## Calculated values of mean nearest-neighbour distance and formation energy across crystals of space group P-6

For 18 crystals of space group P-6, the table reports the mean nearest-neighbour distance and formation energy. All entries come from PBEsol calculations that we run in GPAW.

<table>
<tr><th>crystal</th><th>mean nearest-neighbour distance (Å)</th><th>formation energy (eV/atom)</th></tr>
<tr><td>TaRuC2</td><td>2.0882</td><td>0.40</td></tr>
<tr><td>Si3Pb3N8</td><td>1.8544</td><td>0.06</td></tr>
<tr><td>Ta2VC3</td><td>2.0993</td><td>−0.04</td></tr>
<tr><td>Pd3W3Si2Ge</td><td>2.4472</td><td>−0.14</td></tr>
<tr><td>Si3Sn3N8</td><td>1.8228</td><td>−0.40</td></tr>
<tr><td>Pd3Ir3Si2Ge</td><td>2.4415</td><td>−0.47</td></tr>
<tr><td>Ta3Pt3SiGe2</td><td>2.4907</td><td>−0.53</td></tr>
<tr><td>Ti6SiSnB</td><td>2.4962</td><td>−0.58</td></tr>
<tr><td>Si3Ge3N8</td><td>1.7721</td><td>−0.65</td></tr>
<tr><td>Hf3Ru3BiAsP</td><td>2.5514</td><td>−0.67</td></tr>
<tr><td>Sr6AlInN6</td><td>2.2301</td><td>−0.69</td></tr>
<tr><td>TaReMoP3</td><td>2.4462</td><td>−0.69</td></tr>
<tr><td>Ca3Ag3SbAsP</td><td>2.7909</td><td>−0.76</td></tr>
<tr><td>NbMoN2</td><td>2.0385</td><td>−0.86</td></tr>
<tr><td>Hf3Rh3SiGe2</td><td>2.5587</td><td>−0.97</td></tr>
<tr><td>Hf3Rh3Si2Ge</td><td>2.5613</td><td>−1.03</td></tr>
<tr><td>Hf3Si3N8</td><td>1.8321</td><td>−1.18</td></tr>
<tr><td>Ta2VN3</td><td>2.0462</td><td>−1.22</td></tr>
</table>

The table spans mean nearest-neighbour distance values between 1.7721 Å, for Si3Ge3N8, and 2.7909 Å, for Ca3Ag3SbAsP. The entries do not reveal a consistent dependence of the formation energy on the mean nearest-neighbour distance. Si3Sn3N8 and Hf3Si3N8 show that a similar mean nearest-neighbour distance (1.8228 Å, 1.8321 Å) does not imply a similar formation energy (−0.40 eV/atom, −1.18 eV/atom). These results say nothing about whether all the crystals can be made, and several of them are so far only hypothetical.